**Films that contain silicon: minimum direct gap, electron affinity and ionisation energy**

Here you will find 11 films that contain silicon, each with its minimum direct gap, electron affinity and ionisation energy. None of these values are measured. They come from PBEsol calculations run in VASP 6.6.1. The crystal structures were relaxed beforehand with a different method, PBE.

| crystal | crystal structure | film | minimum direct gap (eV) | electron affinity (eV) | ionisation energy (eV) |
|---|---|---|---|---|---|
| K2Si2Pb2O7(10-10) | P-3 | 14.9 Å | 3.119 | 1.7 | 4.72 |
| Si2N2O(010) | Cmc2_1 | 8.3 Å | 2.958 | 3.7 | 6.60 |
| MgSiP2(010) | Pna2_1 | 8.1 Å | 1.629 | 4.1 | 5.61 |
| HfSiO4(010) | Cmmm | 13.1 Å | 1.522 | 5.7 | 7.23 |
| Lu2Si3N4O3(100) | P-42_1m | 7.6 Å | 1.253 | 3.3 | 4.54 |
| SnSiO4(010) | Cmmm | 9.8 Å | 1.247 | 5.9 | 7.05 |
| SiGeSn(010) | Cm | 8.4 Å, H-capped | 1.204 | 3.5 | 4.64 |
| SiGe3Sn2(010) | Cm | 8.5 Å, H-capped | 1.134 | 3.7 | 4.59 |
| SiGe2Sn(110) | I-42d | 8.3 Å, H-capped | 1.103 | 3.6 | 4.56 |
| TiSiC2(11-20) | P6_3mc | 8.0 Å | 0.906 | 3.5 | 4.37 |
| Si7Ge(010) | Cmm2 | 19.0 Å, H-capped | 0.486 | 4.0 | 4.37 |

- The minimum direct gap ranges from 0.486 eV for Si7Ge(010) to 3.119 eV for K2Si2Pb2O7(10-10).
- As a rule, the minimum direct gap is larger where the ionisation energy is higher. This is a tendency, not a strict law.
- HfSiO4(010) and K2Si2Pb2O7(10-10) go against this tendency. HfSiO4(010) has the higher ionisation energy of the two (7.23 eV against 4.72 eV), yet its minimum direct gap (1.522 eV) is smaller than that of K2Si2Pb2O7(10-10) (3.119 eV).